### Table of crystals that contain titanium with their densities

The following table collects calculated densities for 17 crystals that contain titanium. We obtain them with mBEEF in VASP. The formula alone fixes the mean atomic mass, so this column does not depend on the calculations.

```
crystal	structure	mean atomic mass (u)	density (g/cm³)
Ti2Ta3	I4/mmm	128	12.47
TiAl2W5	P-4m2	128	14.10
TiTaSi	P-62m	86	9.26
Ti3NbMo4	P4/mmm	78	8.21
TiRhAs	half-Heusler	75	7.60
TiAlWC	P-3m1	68	8.49
PbTiO3	P4mm	61	7.19
Ti3WC4	I4/mmm	47	7.80
Sr2TiSnO6	Fm-3m	44	5.69
TiNbN2	P4/mmm	42	6.97
SrTiO3	cubic perovskite	37	5.07
Ti3MoC4	I4/mmm	36	5.96
TiAl3	Cu3Au type	32	3.48
TiAl3	I4/mmm	32	3.44
MgZrTiO5	Cmc2_1	30	4.09
CaTiO3	I4/mcm	27	3.99
TiSiO4	I-4	23	1.92
```

The lowest density belongs to TiSiO4 (1.92 g/cm³), the highest density to TiAl2W5 (14.10 g/cm³). Crystals with a higher mean atomic mass mostly have a higher density as well.

Compare TiAl3 (I4/mmm) with CaTiO3: the mean atomic mass is 32 u for TiAl3 (I4/mmm) and 27 u for CaTiO3, while the density is 3.44 g/cm³ and 3.99 g/cm³. So the crystal with the higher mean atomic mass here has the lower density. Density divides the mean atomic mass by the volume per atom. The heavier atoms of TiAl3 (I4/mmm) raise the numerator, but its volume per atom of 15.56 Å³, against 11.32 Å³ for CaTiO3, raises the denominator even more, so TiAl3 (I4/mmm) is less dense. Splitting the table, we find a mean density of 10.13 g/cm³ for the 3 crystals that contain tungsten and of 6.10 g/cm³ for all others.